# On the volume per atom, density and density of states near the Fermi level of crystals that contain tellurium

The following table holds calculated volume per atom, density and density of states near the Fermi level for 16 crystals that contain tellurium. The calculations used PBEsol and were run in the unnamed plane-wave code. The mean atomic mass requires no calculation of the crystal. It follows from the formula alone.

```
crystal             volume per atom (Å³)  density (g/cm³)  mean atomic mass (u)  DOS within 0.2 eV of the Fermi level (states/eV per atom)
Mn2TeSe (R3m)                      27.02             4.86                  79.1                                                      0.573
Mn2GaAgTe4 (I-42m)                 29.82             5.55                  99.7                                                      0.197
LiTiTe2 (P-3m1)                    22.29             5.77                  77.5                                                      0.573
SrNiTeO (Cmcm)                     20.66             5.83                  72.5                                                      0.374
Zn2CdTe2O (Cm)                     22.78             6.25                  85.7                                                      0.057
GaIn3Te4 (P-1)                     28.06             6.84                 115.6                                                      0.431
CdSnTe2 (R-3m)                     28.93             6.98                 121.6                                                      0.274
TiTe (WC type)                     20.41             7.14                  87.7                                                      0.304
CuSbTe2 (R-3m)                     24.54             7.45                 110.1                                                      0.344
La2BiTe (I4_1/amd)                 33.96             7.51                 153.6                                                      0.508
BeSnPb2Te4 (P2/m)                  28.95             7.55                 131.6                                                      0.096
Cd3Ni3Te4 (Pm)                     22.12             7.69                 102.4                                                      0.479
CuPb3Te2Se2 (Pm)                   29.17             7.82                 137.3                                                      0.555
FeCoTeC (Pmn2_1)                   13.20             8.00                  63.6                                                      0.578
AuPd2Te6 (P-31m)                   24.32             8.92                 130.6                                                      0.522
HgTe (rock salt)                   27.07            10.07                 164.1                                                      0.564
```

No crystal here exceeds La2BiTe in volume per atom, and none falls below FeCoTeC. Crystals with a larger volume per atom tend to have a higher mean atomic mass as well, though not without exception. Mn2GaAgTe4 and AuPd2Te6 depart from this pattern. The volume per atom is larger for Mn2GaAgTe4 (29.82 Å³) than for AuPd2Te6 (24.32 Å³), yet the mean atomic mass of Mn2GaAgTe4, at 99.7 u, is lower than the 130.6 u found for AuPd2Te6. The comparison of Mn2TeSe with Cd3Ni3Te4 gives one more exception. The volume per atom is larger for Mn2TeSe (27.02 Å³) than for Cd3Ni3Te4 (22.12 Å³), whereas Mn2TeSe's mean atomic mass of 79.1 u is lower than the 102.4 u found for Cd3Ni3Te4. A nearly equal volume per atom, 27.02 Å³ for Mn2TeSe and 27.07 Å³ for HgTe, does not mean a similar mean atomic mass. The values are 79.1 u and 164.1 u.